### Computed minimum direct gap, ionisation energy and electron affinity of selected films with (110) faces

The minimum direct gap, ionisation energy and electron affinity of 9 films with (110) faces are given in the table below. None of these values is measured: each was calculated with WC in GPAW 26.7.0. Prior to the calculations reported here, each structure was relaxed with PBE.

| crystal | crystal structure | film | minimum direct gap (eV) | ionisation energy (eV) | electron affinity (eV) |
|---|---|---|---|---|---|
| K2BrCl(110) | P4/mmm | 13.1 Å | 4.601 | 6.12 | 1.51 |
| ZrHfO4(110) | I4_1/a | 7.2 Å | 3.631 | 5.99 | 2.42 |
| ZnTe(110) | zinc blende | 13.1 Å | 1.515 | 5.21 | 3.70 |
| InSb(110) | zinc blende | 11.7 Å | 0.473 | 4.56 | 4.09 |
| GaN(110) | zinc blende | 9.7 Å | 1.586 | 5.85 | 4.34 |
| ZnSe2(110) | Pa-3 | 6.7 Å | 0.718 | 5.02 | 4.35 |
| SiO2(110) | C222_1 | 13.1 Å | 1.655 | 6.19 | 4.53 |
| Ga3B2N5(110) | – | 8 Å, B at the surface | 1.393 | 6.08 | 5.07 |
| SnS2(110) | Fd-3m | 7.9 Å | 0.909 | 6.02 | 5.11 |

SiO2(110) comes out with the highest ionisation energy in the table, 6.19 eV, whilst InSb(110) has the lowest ionisation energy, 4.56 eV. In most cases a higher ionisation energy goes with a larger minimum direct gap. Ga3B2N5(110) goes against this. Its ionisation energy is higher than that of ZrHfO4(110) (6.08 eV against 5.99 eV), yet its minimum direct gap is smaller (1.393 eV against 3.631 eV). ZrHfO4(110) (ionisation energy 5.99 eV) and SnS2(110) (ionisation energy 6.02 eV) are nearly identical in ionisation energy but not in minimum direct gap, which is 3.631 eV and 0.909 eV respectively.